Using r2SCAN in VASP, I worked out the density of states near the Fermi level, mean nearest-neighbour distance and band gap for 12 films with (100) faces that contain aluminium, and these calculated values make up the table below.

| crystal | crystal structure | film | DOS within 0.2 eV of the Fermi level (states/eV per atom) | mean nearest-neighbour distance (Å) | band gap (eV) |
|---|---|---|---|---|---|
| ZnAl4Ni(100) | I422 | 12.1 Å | 0.4 | 2.4354 | 0.000 |
| Hf2Al3(100) | Fdd2 | 4.7 Å | 0.7 | 2.8046 | 0.000 |
| Sc2AlSi2(100) | P4/mbm | 19.6 Å | 0.4 | 2.5499 | 0.000 |
| Sr2AlPd2(100) | Fdd2 | 10.2 Å | 0.7 | 2.7330 | 0.000 |
| AlNi(100) | C2/m | 10.7 Å | 0.6 | 2.4220 | 0.000 |
| Al4CuRu(100) | I422 | 5.9 Å | 0.6 | 2.4907 | 0.000 |
| SrAl4(100) | I4/mmm | 11.0 Å | 0.3 | 2.7951 | 0.000 |
| Al3Cu3Ru4(100) | C2/m | 21.8 Å | 0.7 | 2.5075 | 0.000 |
| Nb3Al8(100) | C2/m | 4.6 Å | 0.4 | 2.6600 | 0.000 |
| Al4RuMo(100) | Cmmm | 6.8 Å | 0.7 | 2.5991 | 0.000 |
| AlCu3(100) | Pmmn | 8.3 Å | 0.4 | 2.5301 | 0.000 |
| Al2CoNi(100) | P2_1 | 4.6 Å | 0.8 | 2.3457 | 0.000 |

Looking at the mean nearest-neighbour distance, the two ends of the range are Hf2Al3(100) at 2.8046 Å and Al2CoNi(100) at 2.3457 Å. The mean nearest-neighbour distance and the density of states near the Fermi level do not appear to be related in any obvious way here. With nearly equal mean nearest-neighbour distance, 2.8046 Å for Hf2Al3(100) and 2.7951 Å for SrAl4(100), the two crystals still have a clearly different density of states near the Fermi level, 0.7 states/eV per atom and 0.3 states/eV per atom.